### Values of formation energy, Debye temperature, shear modulus and longitudinal speed of sound for crystals of space group I-42d

Each row of the table is one of 20 crystals of space group I-42d. The columns hold formation energy, Debye temperature, shear modulus and longitudinal speed of sound, and these were computed in the unnamed code with PBEsol.

| crystal | formation energy (eV/atom) | elastic Debye temperature (K) | shear modulus (GPa) | longitudinal speed of sound (km/s) |
|---|---|---|---|---|
| InCuSe2 | −0.406 | 229 | 22.8 | 4.018 |
| AgGaS2 | −0.531 | 260 | 21.9 | 4.609 |
| LiAlS2 | −1.292 | 395 | 21.3 | 6.048 |
| Ga2AsP | −0.361 | 378 | 48.1 | 5.433 |
| MgSiP2 | −0.418 | 452 | 31.8 | 7.164 |
| Al2GeSe | −0.315 | 338 | 30.8 | 5.296 |
| LiBS2 | −0.857 | 544 | 37.5 | 7.229 |
| AlAuTe2 | −0.233 | 186 | 19.9 | 3.515 |
| AgAsN2 | 0.522 | 367 | 44.9 | 5.467 |
| LiInTe2 | −0.579 | 153 | 10.3 | 2.866 |
| LiInS2 | −0.956 | 256 | 16.1 | 4.208 |
| AgInTe2 | −0.221 | 162 | 14.5 | 3.259 |
| In2BiAs | −0.053 | 180 | 19.4 | 3.280 |
| AgBS2 | −0.296 | 304 | 24.7 | 5.344 |
| Ga2SiS | −0.271 | 369 | 37.0 | 5.467 |
| AlCuTe2 | −0.291 | 243 | 25.6 | 4.149 |
| Zn2TeSe | −0.523 | 246 | 26.3 | 4.055 |
| BePbN2 | 0.051 | 447 | 81.1 | 5.407 |
| LiGaS2 | −1.052 | 332 | 21.6 | 5.055 |
| InAuTe2 | −0.170 | 156 | 15.9 | 3.150 |

- The Debye temperature is highest for LiBS2 (544 K) and lowest for LiInTe2 (153 K).
- Sorting the rows by longitudinal speed of sound reveals a pattern. Crystals whose longitudinal speed of sound is higher tend to have a Debye temperature that is higher, though not in every case.
- The tendency does not hold everywhere. Take AgAsN2 and BePbN2. The longitudinal speed of sound of AgAsN2 is 5.467 km/s and that of BePbN2 is 5.407 km/s, so AgAsN2 has the higher longitudinal speed of sound. Even so, the Debye temperature of AgAsN2 is lower than that of BePbN2, 367 K compared with 447 K.